This table holds mean nearest-neighbour distance and surface energy of 15 films with (11-20) faces, each computed with SevenNet-0 using SevenNet.

```
crystal,crystal structure,film,mean nearest-neighbour distance (Å),surface energy (J/m²)
InSb(11-20),wurtzite,7.0 Å,2.83,0.29
PtSb(11-20),NiAs type,8.5 Å,2.70,0.57
CaIF(11-20),P6_3/mmc,8.3 Å,2.49,0.15
RbLaO2(11-20),R-3m,5.6 Å,2.47,0.83
In3SbAsN(11-20),P3m1,8.3 Å,2.45,0.11
MgZnSe2(11-20),R3m,4.1 Å,2.44,0.31
Ga2AsP(11-20),R3m,3.9 Å,2.36,0.50
CrSi(11-20),P6_3/mmc,4.2 Å,2.32,0.77
TaNbC2(11-20),P-6m2,3.7 Å,2.10,2.16
Mg2ZnCdO4(11-20),R-3m,7.7 Å,2.10,1.54
TiNbN2(11-20),P-6m2,8.7 Å,2.08,2.39
VCrMo2N4(11-20),P-3m1,5.6 Å,1.94,1.53
MgB2(11-20),P6/mmm,6.1 Å,1.90,2.18
GaInCu2O4(11-20),P-3m1,8.0 Å,1.90,0.60
TaSi3C4(11-20),P3m1,4.7 Å,1.85,2.44
```

The surface energy ranges from 0.11 J/m² for In3SbAsN(11-20) to 2.44 J/m² for TaSi3C4(11-20). Where the surface energy is higher, the mean nearest-neighbour distance is smaller in most cases. TaNbC2(11-20) and GaInCu2O4(11-20) run against this: TaNbC2(11-20) has the higher surface energy (2.16 J/m² against 0.60 J/m²), yet its mean nearest-neighbour distance is larger, 2.10 Å against 1.90 Å. Of the entries, 3 contain antimony. Their surface energy averages 0.32 J/m², that of the others 1.28 J/m².